# Calculated effective electron mass, bulk modulus and shear modulus for crystals of four elements

Here is a table of 7 crystals of four elements with their effective electron mass, bulk modulus and shear modulus, all calculated with revPBE+D3(BJ) in CP2K 2026.2.

| crystal | structure | electron mass (mₑ) | bulk modulus (GPa) | shear modulus (GPa) |
|---|---|---|---|---|
| SiGeSn2O8 | P2/m | 0.203 | 171 | 68 |
| Mg2GeSnO6 | R3 | 0.303 | 151 | 88 |
| CsLiBrCl | P4/nmm | 0.402 | 16 | 8 |
| Zn2Cd3SeS4 | R3m | 0.128 | 62 | 18 |
| Cs2Li2BrCl3 | P-4m2 | 0.415 | 17 | 8 |
| SrHgPBr | Pmm2 | 0.302 | 25 | 10 |
| Cs2Li2Br3Cl | P4mm | 0.384 | 15 | 7 |

- Looking at the effective electron mass, the range runs from 0.128 mₑ for Zn2Cd3SeS4 up to 0.415 mₑ for Cs2Li2BrCl3.
- On the whole, the effective electron mass goes down as the bulk modulus goes up: where the bulk modulus is higher, the effective electron mass is usually smaller.
- An example that does not fit is Cs2Li2BrCl3 against Cs2Li2Br3Cl: 17 GPa against 15 GPa in bulk modulus, but 0.415 mₑ against 0.384 mₑ in effective electron mass, so the effective electron mass of Cs2Li2BrCl3 is larger.
- The 3 crystals that contain chlorine have a mean effective electron mass of 0.400 mₑ, while the rest average 0.234 mₑ.